The entries of the following table give the minimum direct gaps of 7 crystals that contain bismuth, as computed with HSE06@PBE in GPAW 26.7.0. The geometries were taken from an earlier relaxation with PBE. The column for the mean atomic mass requires no calculation, as its values are determined by the chemical formula alone.

| crystal | structure | mean atomic mass (u) | minimum direct gap (eV) |
|---|---|---|---|
| BiSbSe3 | Pnma | 114 | 1.4 |
| NaBiTeSe | R3m | 110 | 1.9 |
| NaBiSeS | I4_1md | 86 | 1.2 |
| TaBiO4 | I4_1/amd | 76 | 4.5 |
| SrSnBi2O6 | R32 | 72 | 1.5 |
| KSrZrBiO6 | F-43m | 52 | 2.9 |
| Li2BiPF12 | P-1 | 30 | 4.7 |

The two ends of the range in minimum direct gap are marked by Li2BiPF12, with 4.7 eV, and by NaBiSeS, with 1.2 eV. On the whole, the mean atomic mass runs against the minimum direct gap, with crystals of larger minimum direct gap mostly showing a lower mean atomic mass. A counterexample is provided by BiSbSe3, whose minimum direct gap of 1.4 eV is larger than the 1.2 eV of NaBiSeS, while its mean atomic mass of 114 u is higher than that of NaBiSeS, which is 86 u.